Calculated density and volume per atom for a set of crystals that contain tellurium

For 10 crystals that contain tellurium, the density and volume per atom given here were obtained from calculations with LDA, performed in SIESTA. Of the quantities listed, the mean atomic mass alone is taken from the formula and not from the calculations.

<table>
<tr><th>crystal</th><th>density (g/cm³)</th><th>mean atomic mass (u)</th><th>volume per atom (Å³)</th></tr>
<tr><td>WTe2 (R3m)</td><td>9.992</td><td>146.3</td><td>24.320</td></tr>
<tr><td>Cd2Pb2TeSeS2 (Amm2)</td><td>6.291</td><td>113.7</td><td>30.021</td></tr>
<tr><td>GaIn3Te2Se2 (P3m1)</td><td>5.656</td><td>103.4</td><td>30.361</td></tr>
<tr><td>Ge4SnTe4Se (P4mm)</td><td>6.051</td><td>99.9</td><td>27.405</td></tr>
<tr><td>WMoTe2S2 (P3m1)</td><td>8.245</td><td>99.9</td><td>20.109</td></tr>
<tr><td>GaTe (zinc blende)</td><td>4.795</td><td>98.7</td><td>34.170</td></tr>
<tr><td>LiSbTe2 (P-3m1)</td><td>5.851</td><td>96.0</td><td>27.238</td></tr>
<tr><td>ScSbTeSe2 (R3m)</td><td>5.800</td><td>90.5</td><td>25.895</td></tr>
<tr><td>LiGaTe2 (I-42d)</td><td>4.800</td><td>83.0</td><td>28.702</td></tr>
<tr><td>NaGaTeSe (P-6m2)</td><td>4.282</td><td>74.8</td><td>29.018</td></tr>
</table>

- The volume per atom ranges from 20.109 Å³ for WMoTe2S2 to 34.170 Å³ for GaTe.
- Crystals with a larger volume per atom generally have a lower density, although the relation is not strict.
- A counterexample is provided by Cd2Pb2TeSeS2 and ScSbTeSe2. With a volume per atom of 30.021 Å³, Cd2Pb2TeSeS2 exceeds the 25.895 Å³ of ScSbTeSe2 in this respect, yet its density is higher: 6.291 g/cm³, as opposed to 5.800 g/cm³ for ScSbTeSe2.
- Cd2Pb2TeSeS2 occupies more volume per atom than ScSbTeSe2 and is nevertheless denser. The explanation lies in the mean atomic mass, which is 113.7 u for Cd2Pb2TeSeS2 and 90.5 u for ScSbTeSe2, since density is the ratio of mean atomic mass to volume per atom.
- Another exception concerns GaIn3Te2Se2, whose volume per atom of 30.361 Å³ is larger than the 29.018 Å³ of NaGaTeSe, while its density of 5.656 g/cm³ is nonetheless higher than the 4.282 g/cm³ of NaGaTeSe.
- The higher density of GaIn3Te2Se2 compared with NaGaTeSe, despite its larger volume per atom, follows from its greater mean atomic mass, 103.4 u as opposed to 74.8 u. Density being mean atomic mass over volume per atom, the heavier atoms more than compensate for the additional space.
- On average, the volume per atom is 30.563 Å³ for the 4 crystals that contain gallium and 25.831 Å³ for the others.